Calculated band gap and effective hole mass of crystals of three elements

For 8 crystals of three elements, the band gap and effective hole mass were calculated in GPAW with GLLB-SC, and the table collects the results. The structures had been relaxed beforehand with r2SCAN.

```
crystal           band gap (eV)  hole mass (mₑ)
AlInAs2 (I-42d)           1.630           0.188
CdPbSe2 (I4/mcm)          0.614           0.314
Ga7BP8 (Pm)               1.753           0.318
MgZn3Se4 (P3m1)           2.595           0.371
Ge2Bi2Se5 (Cm)            0.879           0.484
Ga5InN6 (Cm)              2.258           0.525
K2TeBr6 (Fm-3m)           3.058           1.619
TiSi3O8 (C2/m)            3.890           1.752
```

On the whole, the effective hole mass rose with the band gap, though not in every case. This did not hold for Ga7BP8 and Ge2Bi2Se5. Ga7BP8 had a larger band gap (1.753 eV, against 0.879 eV for Ge2Bi2Se5), and yet its effective hole mass was smaller: 0.318 mₑ against 0.484 mₑ. Of all entries, the effective hole mass was largest for TiSi3O8 (1.752 mₑ) and smallest for AlInAs2 (0.188 mₑ).